Below are 9 crystals of two elements. For each one, the table shows the bulk modulus, transverse speed of sound and Young's modulus that come out of our MACE-MPA-0 calculations in MACE.

| crystal | bulk modulus (GPa) | transverse speed of sound (km/s) | Young's modulus (GPa) |
|---|---|---|---|
| SiO2 (C222_1) | 24.42 | 3.8 | 63.85 |
| AlAg3 (Cu3Au type) | 82.01 | 1.7 | 70.06 |
| Ag3Pd (Cu3Au type) | 100.24 | 1.9 | 97.22 |
| GaP (wurtzite) | 81.05 | 3.3 | 107.73 |
| NiSi2 (fluorite) | 163.73 | 3.3 | 135.81 |
| Hf4O (Pm-3m) | 141.77 | 2.0 | 144.88 |
| Co2Cu3 (R-3m) | 157.29 | 2.8 | 182.96 |
| HfMn (CsCl type) | 127.17 | 2.5 | 191.77 |
| IrO2 (Pa-3) | 262.12 | 3.1 | 312.64 |

If we compare any two crystals, the one with the higher Young's modulus most often has the higher bulk modulus as well. HfMn breaks this: its Young's modulus is 191.77 GPa against 135.81 GPa for NiSi2, so it has the higher Young's modulus, yet its bulk modulus of 127.17 GPa is lower than the 163.73 GPa of NiSi2.